For 12 crystals of three elements, we calculated the mean nearest-neighbour distance and elastic constant C13 with PET-OMat-S, using UPET. The results are collected in the table that follows.

| crystal | structure | mean nearest-neighbour distance (Å) | C13 (GPa) |
|---|---|---|---|
| CoCu3N | R3m | 1.798 | 121.5 |
| TiRuO3 | R3c | 1.995 | 218.8 |
| La2MoO6 | P-31m | 2.060 | 99.7 |
| HfTi6N7 | I4/mmm | 2.106 | 138.1 |
| Co4NiSi10 | I4/m | 2.314 | 132.3 |
| V2PSe | P-6m2 | 2.431 | 113.9 |
| Ti4Si3Ge | R3 | 2.600 | 93.8 |
| HgZnTe2 | P-4m2 | 2.742 | 30.4 |
| Y2AgGe2 | P4/mbm | 2.762 | 57.7 |
| LaMg2Zn2 | I4/mmm | 2.827 | 33.0 |
| ZrBrCl | P4/nmm | 2.848 | 14.7 |
| La2AlAg5 | R-3m | 2.957 | 58.8 |

The mean nearest-neighbour distance ranges from 1.798 Å for CoCu3N up to 2.957 Å for La2AlAg5. As a rule of thumb, the mean nearest-neighbour distance runs against the elastic constant C13 here. A crystal whose elastic constant C13 is higher mostly has a mean nearest-neighbour distance that is smaller. Compare La2AlAg5 and HgZnTe2: the elastic constant C13 is higher for La2AlAg5 (58.8 GPa, against 30.4 GPa), while the mean nearest-neighbour distance is larger (2.957 Å, against 2.742 Å). HfTi6N7 and CoCu3N also go against the trend. Although HfTi6N7 has the higher elastic constant C13 of the two (138.1 GPa versus 121.5 GPa), the mean nearest-neighbour distance of HfTi6N7 is larger: 2.106 Å, compared with 1.798 Å for CoCu3N.